### A table of maximum gap near the Fermi level, distance to the site's neighbours and change in volume per atom for point defects in crystals that contain germanium

The table below lists the maximum gap near the Fermi level, distance to the site's neighbours and change in volume per atom of 14 point defects in crystals that contain germanium, all calculated with r2SCAN+rVV10 in VASP.

```
crystal     crystal structure                      defect  max. gap near the Fermi level (eV)  mean distance to neighbours (Å)  change in volume (%)
GeSnSeS                    Pm                      25% Bi                                0.32                             2.90                 2.712
GeBi3SbTe7               P3m1                    4.76% As                                0.32                             2.82                -2.807
Ge2Sb2Te5               P-3m1                       5% Cl                                0.43                             2.97                -0.952
GeSb4Te7                P-3m1  Pb-doped, cell of 48 atoms                                0.23                             3.17                -0.616
Ge2Sn2Se3S                 Pm                    16.7% As                                0.29                             2.80                -1.970
Ge2Bi2Te5               P-3m1  As-doped, cell of 36 atoms                                0.73                             2.91                -2.100
GeBi2Se4                  R3m  Sb-doped, cell of 28 atoms                                0.42                             2.72                 1.560
Ge7SnSe8                   Cm  Bi-doped, cell of 32 atoms                                0.73                             2.78                 0.851
Ge3F8                  P2_1/c                     8.33% P                                2.63                             1.62                 1.428
GeSnSe2                Pmn2_1                    12.5% Al                                0.44                             2.49                -2.343
GeBiSbS4                  R3m  Pb-doped, cell of 28 atoms                                0.51                             2.90                -0.029
GeSb2Te3S                 R3m  Bi-doped, cell of 28 atoms                                0.31                             2.99                 2.248
Ge2SeS                 Pmn2_1                    12.5% Cl                                0.95                             2.74                 0.004
Ge4Se3S                    Pm  Al-doped, cell of 32 atoms                                0.47                             2.46                -0.333
```

The largest change in volume per atom we found belongs to GeSnSeS with 25% Bi, at 2.712 %. The smallest belongs to GeBi3SbTe7 with 4.76% As, at -2.807 %. We looked for a link between the change in volume per atom and the maximum gap near the Fermi level, but in this table there is no clear one.